For 7 crystals of four elements, I give the volume per atom and formation energy below. These are calculated values, obtained with PBE as implemented in VASP 6.6.1. The mean atomic mass needs no calculation. It is fixed by the formula. As is usual for PBE, volumes come out slightly large and densities slightly low.

| crystal | structure | mean atomic mass (u) | volume per atom (Å³) | formation energy (eV/atom) |
|---|---|---|---|---|
| Er2AlNi2Ge4 | Cmce | 85 | 17.05 | −0.536 |
| GaIn2AuSb4 | R3m | 123 | 33.14 | −0.033 |
| CaZrPd6Si4 | P6/mmm | 74 | 16.76 | −0.606 |
| Er3Cr3Ge2As | P2_1/m | 98 | 19.19 | −0.508 |
| KScNb2O6 | Amm2 | 37 | 13.20 | −2.575 |
| Si2SbAs3O14 | P3 | 31 | 13.91 | −1.510 |
| Zr2Hf2CN3 | R-3m | 74 | 12.16 | −1.579 |

I find the highest formation energy for GaIn2AuSb4 (−0.033 eV/atom) and the lowest for KScNb2O6 (−2.575 eV/atom). As a rule, the formation energy is higher where the volume per atom is larger, with some exceptions. KScNb2O6 and Zr2Hf2CN3 do not fit the tendency. With 13.20 Å³ against 12.16 Å³, KScNb2O6 has the larger volume per atom, while its formation energy of −2.575 eV/atom is lower than the −1.579 eV/atom of Zr2Hf2CN3.